Electron affinity, band gap and ionisation energy of single layers that contain sulfur

Calculations with PBE0@PBE in GPAW 26.7.0 give the electron affinity, band gap and ionisation energy for the 12 single layers that contain sulfur in the table below. The atomic positions and cell shapes come from an earlier relaxation with PBE.

| crystal | electron affinity (eV) | band gap (eV) | ionisation energy (eV) |
|---|---|---|---|
| Ge4TeS3 | 2.7 | 2.376 | 5.12 |
| Bi2Sb2Te2SeS3 | 4.5 | 1.380 | 5.90 |
| Sb4SeS5 | 4.7 | 1.726 | 6.46 |
| Hf2Se3S | 4.4 | 2.120 | 6.51 |
| Zr2Se3S | 4.4 | 2.118 | 6.53 |
| Hf3TeS5 | 4.2 | 2.416 | 6.65 |
| Al2GaSe2S | 3.3 | 3.523 | 6.80 |
| Al3Se2S | 3.4 | 3.430 | 6.82 |
| Bi4TeS5 | 4.8 | 2.196 | 7.02 |
| MgSbS3 | 4.2 | 3.067 | 7.30 |
| Sn2SeS3 | 4.7 | 2.662 | 7.41 |
| SnS2 | 4.7 | 3.084 | 7.75 |

The band gap ranges from 1.380 eV for Bi2Sb2Te2SeS3 up to 3.523 eV for Al2GaSe2S. Crystals with a higher ionisation energy mostly have a larger band gap as well. One exception: Sn2SeS3 has a higher ionisation energy than Al2GaSe2S (7.41 eV against 6.80 eV), while its band gap is smaller (2.662 eV against 3.523 eV). The same kind of exception appears with Zr2Se3S and Ge4TeS3. Here Zr2Se3S is the one with the higher ionisation energy, 6.53 eV as opposed to 5.12 eV, yet the band gap of Zr2Se3S, 2.118 eV, is smaller than the 2.376 eV found for Ge4TeS3. Splitting the table in two, we find a mean band gap of 2.092 eV for the 4 crystals that contain tellurium and of 2.716 eV for the rest.